This table collects calculated band gaps for 14 crystals of three elements. The calculations were carried out in GPAW with HSE06@PBE. Before these calculations, the structures were relaxed using a different method, PBE. The mean atomic mass in the table is not a calculated result, as it follows directly from the chemical formula.

| crystal | structure | band gap (eV) | mean atomic mass (u) |
|---|---|---|---|
| AlGaO3 | C2/m | 4.8 | 28.94 |
| ZrSi2N4 | Pm | 3.5 | 29.06 |
| SbPO5 | Cc | 3.1 | 33.25 |
| ZrGe3O8 | Amm2 | 3.5 | 36.43 |
| InBN2 | R-3m | 1.1 | 38.41 |
| MgZn2S3 | P3m1 | 3.3 | 41.87 |
| Ge5SnN8 | F-43m | 2.5 | 42.42 |
| GeSnO3 | Amm2 | 2.0 | 47.87 |
| La5AlO9 | P3m1 | 3.7 | 57.70 |
| Hf3GeO8 | C2/m | 4.0 | 61.34 |
| RbLaO2 | R-3m | 5.0 | 64.09 |
| La3LuO6 | P3m1 | 5.8 | 68.77 |
| CsAgF2 | R-3m | 3.9 | 69.69 |
| Zr3HfSe8 | Pmm2 | 1.3 | 90.33 |

For these crystals, the mean atomic mass and the band gap seem to vary independently of each other.